**Crystals that contain rubidium, with formation energy and band gap**

This table holds calculated formation energy and band gap for 17 crystals that contain rubidium. The method is r2SCAN, and the program is VASP. The mean atomic mass is not a calculated result. It follows from the formula.

| crystal | structure | formation energy (eV/atom) | band gap (eV) | mean atomic mass (u) |
|---|---|---|---|---|
| CsRbZrF6 | P-3m1 | −3.698 | 7.57 | 47.1 |
| RbSbF6 | R-3 | −2.816 | 6.14 | 40.2 |
| RbK2Cl3 | Immm | −2.215 | 5.71 | 45.0 |
| RbK2ScCl6 | Fm-3m | −2.262 | 4.63 | 42.1 |
| RbScHf2O6 | P4/mmm | −3.316 | 1.82 | 58.3 |
| Rb5AgTe3 | P-62m | −0.952 | 1.41 | 102.0 |
| Rb2Sn2O3 | R-3m | −1.614 | 1.36 | 65.2 |
| Rb2Pd3Se4 | Fddd | −0.838 | 1.09 | 89.6 |
| RbMgBi | P4/nmm | −0.620 | 0.84 | 106.3 |
| RbFeBr4 | P4/mmm | −1.155 | 0.80 | 76.8 |
| RbHgBr3 | cubic perovskite | −1.212 | 0.00 | 105.2 |
| Rb2BiAsO6 | Fm-3m | −1.225 | 0.00 | 55.1 |
| RbZnBi | P4/nmm | −0.336 | 0.00 | 119.9 |
| Rb2WCl6 | Fm-3m | −1.563 | 0.00 | 63.1 |
| RbKBa3Sr3 | Pm | 0.123 | 0.00 | 99.9 |
| Cs2Rb2Au7Sn2 | R3m | −0.412 | 0.00 | 157.9 |
| RbTl6Au4 | P-6m2 | −0.138 | 0.00 | 190.9 |

Crystals with a larger band gap mostly have a lower formation energy. Rb2WCl6 and Rb2Pd3Se4 are one counterexample. The band gap of Rb2Pd3Se4 (1.09 eV) is larger than that of Rb2WCl6 (0.00 eV), but the formation energy of Rb2Pd3Se4 (−0.838 eV/atom) is higher than that of Rb2WCl6 (−1.563 eV/atom).